# Calculated volume per atom and density of crystals of space group Pmmm

For 14 crystals of space group Pmmm, the volume per atom and density were calculated in CP2K at the LDA level and are listed below.

| crystal | volume per atom (Å³) | density (g/cm³) |
|---|---|---|
| CsCdI2Br | 36.384 | 5.3 |
| Mg2Cd2Te3Se | 25.086 | 6.1 |
| Ge4TeSeS2 | 21.005 | 5.5 |
| Al7Co | 14.209 | 3.6 |
| Mg3HgF8 | 12.277 | 4.8 |
| Zn2GaInNi4 | 12.134 | 9.4 |
| Mg3CdF8 | 11.890 | 3.9 |
| Sc2GaInN4 | 10.924 | 6.3 |
| Mg3ZnF8 | 10.853 | 3.7 |
| Mg3ZnO4 | 9.315 | 4.5 |
| Mg2ZnCuO4 | 9.243 | 5.4 |
| ZnGeB4 | 9.225 | 5.4 |
| ZnCu3O4 | 9.072 | 7.3 |
| Cr3GaB4 | 8.326 | 6.7 |

Sorting by density does not bring the volumes per atom into any recognisable pattern. Dividing the mean atomic mass (in u) by the volume per atom (in Å³) and multiplying by 1.6605 yields the density in g/cm³. Along the series Mg3ZnF8 3.7 g/cm³, Mg3CdF8 3.9 g/cm³, Mg3HgF8 4.8 g/cm³, one element moves down its group and the density rises at each step. Density ranges from 3.6 g/cm³ for Al7Co up to 9.4 g/cm³ for Zn2GaInNi4. Ge4TeSeS2 and Mg2ZnCuO4 have nearly the same density (5.5 g/cm³ and 5.4 g/cm³) but clearly different volumes per atom (21.005 Å³ and 9.243 Å³).

Densities from LDA are usually slightly too high, because its volumes are slightly smaller than measured.